We calculated the Young's modulus and Poisson's ratio for 14 crystals that contain strontium with PET-OMAD-S in UPET. The results are given in the table.

```
crystal       structure  Young's modulus (GPa)  Poisson's ratio
SrZnPdSi2         I-4m2                    129             0.26
SrCaF4           P4/mmm                     99             0.29
SrTiGa2Pt2         Imm2                     97             0.33
BaSrO2            P-3m1                     90             0.31
Sr3CaS4           Pm-3m                     84             0.24
SrSi2            P4_132                     79             0.27
BaSrMo2O8           I-4                     73             0.31
SrW2PbO8            I-4                     70             0.33
Sr3MgSe4          Pm-3m                     70             0.25
Sr3Zn6Sb2As4       C2/m                     70             0.29
Sr5Br8Cl2          P4/n                     37             0.29
SrIF             P4/nmm                     35             0.23
BaSr3             Fm-3m                     16             0.25
Sr4IBr7              Cm                     15             0.32
```

Knowing the Poisson's ratio of a crystal in this set did not tell us much about its Young's modulus. For the 3 entries that contain oxygen, the mean Poisson's ratio came to 0.32, whereas the other entries gave 0.27.